### Results for crystals of two elements: degree of spin polarisation near the Fermi level and density of states near the Fermi level

FLEUR MaX-R8.1 was used with PBEsol to calculate the degree of spin polarisation near the Fermi level and density of states near the Fermi level of 8 crystals of two elements. The table gives the results.

| crystal | structure | degree of spin polarisation (%) | DOS within 0.2 eV of the Fermi level (states/eV per atom) |
|---|---|---|---|
| Ni3Pt | Cu3Au type | 65 | 1.61 |
| Ni4N | Pm-3m | 43 | 1.54 |
| Co4N | Pm-3m | 82 | 1.31 |
| CoRh | WC type | 4 | 1.24 |
| MnHg | CsCl type | 69 | 0.92 |
| FeB | Pnma | 80 | 0.78 |
| MnTe | rock salt | 36 | 0.74 |
| MnZn | CsCl type | 63 | 0.51 |

No clear trend links the density of states near the Fermi level to the degree of spin polarisation near the Fermi level in these crystals. Co4N has the highest degree of spin polarisation near the Fermi level in the table, at 82 %. CoRh has the lowest, at 4 %.